The table below covers 8 crystals of two elements. Its columns give the shear modulus, Fermi velocity and elastic constant C33. None of these values was measured. They come from optB88-vdW calculations in CP2K.

```
crystal,structure,shear modulus (GPa),mean Fermi velocity (×10⁵ m/s),C33 (GPa)
HfTe2,CdI2 type,18.60,3.629,33.41
Zr2Pd,I4/mmm,47.45,4.032,152.06
Hf2Pd,I4/mmm,57.04,4.602,158.33
TaN,NiAs type,203.73,4.727,799.39
MoP,WC type,133.38,5.920,473.32
WP,WC type,140.44,6.506,505.86
AuSi,NiAs type,15.12,8.985,186.51
LiAu2,CdI2 type,22.62,11.950,132.10
```

Compare the shear modulus with the elastic constant C33. On the whole, a higher shear modulus comes with a higher elastic constant C33. The tendency does not always hold. For Zr2Pd the shear modulus is 47.45 GPa, for AuSi it is 15.12 GPa. The elastic constant C33 of Zr2Pd is 152.06 GPa, which is lower than the 186.51 GPa of AuSi. TaN has the highest shear modulus in the table, at 203.73 GPa. AuSi has the lowest shear modulus, at 15.12 GPa.